For 9 point defects in crystals that contain niobium, the following table gives the outward shift of the neighbours and defect formation energy as calculated with PBEsol in Quantum ESPRESSO 7.5.

```
crystal	crystal structure	defect	mean outward shift of neighbours (Å)	defect formation energy (eV)
TiNb7N8	Pmm2	N vacancy (site 1 of 4), cell of 31 atoms	0.01	3.18
Nb5Se4	I4/m	Nb vacancy (7-fold site), cell of 26 atoms	-0.07	-0.98
ScNbC2	R-3m	Sc vacancy, +1% biaxial strain in the (0001) plane, cell of 27 atoms	0.06	8.20
TiNbB4	P6/mmm	Nb vacancy, cell of 23 atoms	-0.04	3.53
Nb3Ge	Pm-3n	Nb vacancy, cell of 31 atoms	0.00	1.97
RbNbO3	Amm2	O vacancy (next to 1 Nb), cell of 29 atoms	0.35	5.07
LiNbO3	R-3	Li vacancy, cell of 39 atoms	0.09	5.60
Hf2Ti2NbN5	Cm	Ti-on-Hf antisite (site 2 of 2), cell of 30 atoms	-0.03	0.05
TiNbCo4	F-43m	Nb-on-Ti antisite, cell of 24 atoms	0.01	0.47
```

Looking down the defect formation energy column, the largest value belongs to the Sc vacancy in ScNbC2 (8.20 eV) and the smallest to the Nb vacancy in Nb5Se4 (−0.98 eV). As a rule of thumb, the defect formation energy tends to be higher where the outward shift of the neighbours is larger. There are exceptions. Not every crystal fits, though. The Nb-on-Ti antisite in TiNbCo4 has a larger outward shift of the neighbours than the Nb vacancy in TiNbB4 (0.01 Å against −0.04 Å), yet a lower defect formation energy (0.47 eV against 3.53 eV).

We treat the defects as neutral, with energies given for exchange of atoms with the pure elements.